Computed change in volume per atom, distance to the site's neighbours and substitution energy for platinum-doped crystals

The table lists the change in volume per atom, distance to the site's neighbours and substitution energy of 13 platinum-doped crystals, which we calculate with PBEsol in the unnamed plane-wave code.

| crystal | crystal structure | defect | change in volume (%) | mean distance to neighbours (Å) | substitution energy (eV) |
|---|---|---|---|---|---|
| ZrO2 | P4_2/nmc | Pt-doped, cell of 48 atoms | 1.130 | 2.005 | 10.028 |
| TiN | rock salt | Pt-doped, cell of 54 atoms | 0.908 | 2.179 | 7.982 |
| Ge3N4 | P6_3/m | Pt-doped, cell of 28 atoms | −0.506 | 2.006 | 4.780 |
| NbN | WC type | Pt-doped, cell of 36 atoms | 0.469 | 2.392 | 4.658 |
| GeO2 | P4_2/mnm | Pt-doped, cell of 24 atoms | 1.982 | 1.975 | 3.640 |
| ZnS | wurtzite | Pt-doped, cell of 36 atoms | 0.093 | 2.359 | 3.157 |
| Cu2ZnSnS4 | I-42m | Pt-doped, cell of 32 atoms | 0.161 | 2.324 | 2.017 |
| InAs | zinc blende | Pt-doped, cell of 32 atoms | −1.321 | 2.418 | 1.432 |
| Cu2O | Pn-3m | Pt-doped, cell of 24 atoms | 1.167 | 2.014 | 0.882 |
| Mg3Ni20B6 | Fm-3m | Pt-doped, cell of 29 atoms | 2.032 | 2.160 | −0.160 |
| IrSn2 | fluorite | Pt-doped, cell of 24 atoms | 0.581 | 2.786 | −0.749 |
| Al4NiRu3 | Im-3m | Pt-doped, cell of 32 atoms | 0.889 | 2.607 | −0.966 |
| NiSi2 | fluorite | Pt-doped, cell of 48 atoms | 0.220 | 2.569 | −1.240 |

Of all crystals listed, Pt-doped IrSn2 shows the largest distance to the site's neighbours, at 2.786 Å, while Pt-doped GeO2 shows the smallest, at 1.975 Å. The distance to the site's neighbours mostly decreases as the substitution energy increases: a higher substitution energy usually comes with a smaller distance to the site's neighbours. Compared with Pt-doped Cu2O, Pt-doped NbN has a higher substitution energy (4.658 eV against 0.882 eV) but a larger distance to the site's neighbours (2.392 Å against 2.014 Å), contrary to the trend. Another exception involves Pt-doped TiN and Pt-doped GeO2. The substitution energy of Pt-doped TiN is higher, at 7.982 eV compared with 3.640 eV, but its distance to the site's neighbours of 2.179 Å is larger than the 1.975 Å of Pt-doped GeO2. Crystals that contain oxygen, 3 in number, reach a mean distance to the site's neighbours of 1.998 Å, while the others reach 2.380 Å. Each defect is neutral, and its energy refers to exchange of atoms with the pure elements.